Using VASP 6.6.1 at the vdW-DF-cx level, we calculated the formation energy, density and mean nearest-neighbour distance of 11 crystals that contain hafnium. The results are tabulated below. The mean atomic mass is derived from the formula alone and is included for reference.

| crystal | formation energy (eV/atom) | density (g/cm³) | mean nearest-neighbour distance (Å) | mean atomic mass (u) |
|---|---|---|---|---|
| HfTaSe4 (P-6m2) | −0.98 | 8.367 | 2.6374 | 112.6 |
| Hf2TiSi3 (P-3m1) | −0.55 | 7.588 | 2.5941 | 81.5 |
| HfTiSe4 (Cmmm) | −1.08 | 6.295 | 2.5486 | 90.4 |
| HfSi5Ge6 (Cm) | 0.12 | 4.955 | 2.4303 | 62.9 |
| Zr2Hf2CN3 (R-3m) | −1.78 | 10.345 | 2.2608 | 74.2 |
| Hf2TiC3 (P-3m1) | −1.01 | 10.546 | 2.2498 | 73.5 |
| Zr2HfNbN4 (P-6m2) | −1.80 | 9.288 | 2.2363 | 63.7 |
| Hf2TiN3 (P-3m1) | −1.98 | 11.467 | 2.1971 | 74.5 |
| HfTi2NbN4 (P-6m2) | −1.76 | 8.605 | 2.1562 | 52.9 |
| HfNbV2N4 (P-6m2) | −1.39 | 9.176 | 2.1102 | 53.7 |
| Hf5SiN8 (R-3m) | −1.56 | 9.961 | 2.0331 | 73.8 |

Sorting the table by formation energy shows the density generally decreasing, with some exceptions. Compare Hf2TiC3 with HfTi2NbN4: the former has the higher formation energy, at −1.01 eV/atom against −1.76 eV/atom, but its density of 10.546 g/cm³ is higher than the 8.605 g/cm³ of HfTi2NbN4. In terms of formation energy, the extremes are HfSi5Ge6 (0.12 eV/atom) and Hf2TiN3 (−1.98 eV/atom). The mean formation energy is −1.71 eV/atom among the 6 crystals that contain nitrogen and −0.70 eV/atom among the rest.